Each of the 9 films with (0001) faces in the table was calculated with MEAM using LAMMPS, and the columns give their mean nearest-neighbour distance and surface energy.

| crystal | crystal structure | film | mean nearest-neighbour distance (Å) | surface energy (J/m²) |
|---|---|---|---|---|
| Fe2Ni(0001) | CdI2 type | 7.2 Å | 2.397 | 2.30 |
| Ni(0001) | hcp | 6.0 Å | 2.471 | 1.55 |
| Co(0001) | P6_3/mmc | 13.9 Å | 2.473 | 2.10 |
| Rh(0001) | hcp | 4.4 Å | 2.682 | 2.53 |
| Pd(0001) | hcp | 6.8 Å | 2.741 | 1.38 |
| Ag(0001) | R-3m | 7.0 Å | 2.842 | 0.82 |
| Ti(0001) | hcp | 18.6 Å | 2.876 | 2.03 |
| Li(0001) | hcp | 12.7 Å | 3.039 | 0.37 |
| Pb(0001) | hcp | 8.8 Å | 3.434 | 0.36 |

The surface energy ranges from 0.36 J/m² for Pb(0001) to 2.53 J/m² for Rh(0001). If the crystals are compared in pairs, the one with the higher surface energy mostly has the smaller mean nearest-neighbour distance. Rh(0001) and Ni(0001) show that the rule can fail. The surface energy is higher for Rh(0001) (2.53 J/m²) than for Ni(0001) (1.55 J/m²), whereas the mean nearest-neighbour distance is larger for Rh(0001) (2.682 Å) than for Ni(0001) (2.471 Å). Another case of this kind is Ti(0001) compared with Pd(0001). Although the surface energy of Ti(0001) (2.03 J/m²) is higher than that of Pd(0001) (1.38 J/m²), the mean nearest-neighbour distance of Ti(0001) (2.876 Å) is larger than that of Pd(0001) (2.741 Å).